For 9 crystals with the cubic perovskite structure, the lattice parameter a and maximum zone-centre phonon frequency without LO shift were computed with PET-OMAD-S, using UPET 0.3.1. The results are given in the table. Unlike the other columns, the mean atomic mass follows from the chemical formula and needs no calculation.

```
crystal  a (Å)  mean atomic mass (u)  max. phonon at Γ, no LO shift (cm⁻¹)
KNbH3     3.94                    27                                1358.4
CaSnO3    4.02                    41                                 738.7
CaWO3     3.94                    54                                 703.0
KMgH3     3.98                    13                                1217.9
KTaO3     3.99                    54                                 524.9
KCdCl3    5.16                    52                                 255.3
NaZnF3    3.99                    29                                 469.5
KZnF3     4.05                    32                                 415.0
BaTaO3    4.07                    73                                 561.0
```

The lattice parameter a and the maximum zone-centre phonon frequency without LO shift tend to move in opposite directions here: a larger lattice parameter a usually comes with a lower maximum zone-centre phonon frequency without LO shift. Compare BaTaO3 with NaZnF3. Although BaTaO3 has the larger lattice parameter a (4.07 Å versus 3.99 Å), its maximum zone-centre phonon frequency without LO shift of 561.0 cm⁻¹ is higher than the 469.5 cm⁻¹ of NaZnF3. Of all the crystals listed, KNbH3 has the highest maximum zone-centre phonon frequency without LO shift, at 1358.4 cm⁻¹. The lowest value belongs to KCdCl3, at 255.3 cm⁻¹.